The table summarizes the elastic constant C12, Debye temperature, Young's modulus and formation energy computed for 8 crystals that contain tantalum, using the PET-OMAD-S method as implemented in UPET.

```
crystal	C12 (GPa)	elastic Debye temperature (K)	Young's modulus (GPa)	formation energy (eV/atom)
TaMo3N4 (P-3m1)	208.0	657	500.66	-0.74
Ta2VMoC4 (R-3m)	186.3	578	412.98	-0.44
TaIr (P4/mmm)	161.1	310	285.16	-0.60
TaV4Si3 (I4/mcm)	102.2	531	266.69	-0.55
TaWMo2 (Heusler)	172.6	337	250.52	-0.12
TiTaNb2C2 (P3m1)	96.6	398	192.15	-0.62
Ta2Nb (CdI2 type)	149.5	189	85.95	-0.01
TaZnSb2 (R3m)	43.3	54	4.91	0.58
```

A broad positive correlation between Young's modulus and elastic constant C12 is observed, with a higher Young's modulus mostly going together with a higher elastic constant C12. An exception is provided by TaIr and TaWMo2: TaIr has the higher Young's modulus (285.16 GPa against 250.52 GPa), yet its elastic constant C12 is lower (161.1 GPa against 172.6 GPa). A mean elastic constant C12 of 189.0 GPa is found for the 3 crystals that contain molybdenum, and of 110.5 GPa for the others. With 208.0 GPa, the elastic constant C12 of TaMo3N4 is the highest in the set. The lowest elastic constant C12, 43.3 GPa, is calculated for TaZnSb2.